**Minimum direct gap and effective hole mass computed for a set of crystals of four elements**

We calculated minimum direct gap and effective hole mass for 8 crystals of four elements. All values come from RPBE calculations carried out in SIESTA. The geometries of the crystals come from an earlier relaxation with r2SCAN.

<table>
<tr><th>crystal</th><th>structure</th><th>minimum direct gap (eV)</th><th>hole mass (mₑ)</th></tr>
<tr><td>SrZn2AsP</td><td>P4mm</td><td>0.508</td><td>0.3</td></tr>
<tr><td>LaTiNO2</td><td>Pmma</td><td>0.827</td><td>0.5</td></tr>
<tr><td>MgZn4CdO6</td><td>Cm</td><td>0.974</td><td>0.6</td></tr>
<tr><td>Zn2Cd3HgS6</td><td>Cm</td><td>1.296</td><td>0.4</td></tr>
<tr><td>LaHfNO2</td><td>Pmma</td><td>1.416</td><td>0.6</td></tr>
<tr><td>SrMg2AsP</td><td>P4mm</td><td>1.787</td><td>0.6</td></tr>
<tr><td>HfTiPb2O6</td><td>I4mm</td><td>2.668</td><td>0.5</td></tr>
<tr><td>LaYSc2O6</td><td>P-3m1</td><td>3.316</td><td>1.7</td></tr>
</table>

Among these crystals, LaYSc2O6 has the largest minimum direct gap, 3.316 eV, and SrZn2AsP has the smallest, 0.508 eV. There is a general tendency for a larger effective hole mass to go with a larger minimum direct gap. The comparison of MgZn4CdO6 with HfTiPb2O6 runs against the tendency: the effective hole mass of MgZn4CdO6 is larger (0.6 mₑ against 0.5 mₑ), whereas its minimum direct gap is smaller (0.974 eV against 2.668 eV). Averaged over the 3 crystals that contain zinc, the minimum direct gap is 0.926 eV, while the remaining crystals average 2.003 eV.

These results do not tell us whether all of the crystals can be made. Some of them exist only on paper.